The following table gives calculated band gap on the k-point mesh and maximum atomic spin moment for 17 crystals that contain phosphorus. The calculations used r2SCAN and were carried out with VASP 6.6.1. Structural relaxation was carried out separately, with PBE+U, before the properties were computed. Gaps under 0.1 eV are given as zero.

| crystal | structure | gap on the k-point mesh (eV) | max. spin moment of an atom (μB) |
|---|---|---|---|
| TlNiPO4 | C2/c | 2.28 | 1.68 |
| Cs2NiP2O7 | Cc | 2.00 | 1.69 |
| NaNiPO4 | Pnma | 2.70 | 1.69 |
| Mg3NiP2O9 | C2/m | 2.43 | 1.74 |
| VAl2P3O12 | C2 | 1.84 | 1.83 |
| VP3O9 | Cc | 1.01 | 1.85 |
| Ba2CrP2O9 | P2_1/m | 0.00 | 2.21 |
| MnZn2P2O9 | I4cm | 0.10 | 2.60 |
| V2CoP2O10 | P2_1/c | 0.75 | 2.67 |
| VCo2P2O9 | I4cm | 1.41 | 2.71 |
| LiCo2P2O8 | C2 | 0.00 | 2.96 |
| TlFePO4 | C2/c | 1.25 | 3.65 |
| BaCr2P2O8 | P1 | 1.51 | 3.73 |
| NaFeP2O7 | P2_1 | 2.22 | 4.23 |
| RbMnPO4 | P2_1 | 3.00 | 4.53 |
| MnCoP2O7 | C2 | 1.92 | 4.59 |
| MnPdP2O7 | C2/c | 1.36 | 4.59 |

The values of the maximum atomic spin moment and of the band gap on the k-point mesh appear unrelated across these crystals. Although their maximum atomic spin moment is almost equal, 4.53 μB for RbMnPO4 and 4.59 μB for MnPdP2O7, the band gap on the k-point mesh differs markedly: 3.00 eV against 1.36 eV. Calculations of this kind do not show whether all of these crystals can be made. Some of them exist only on paper.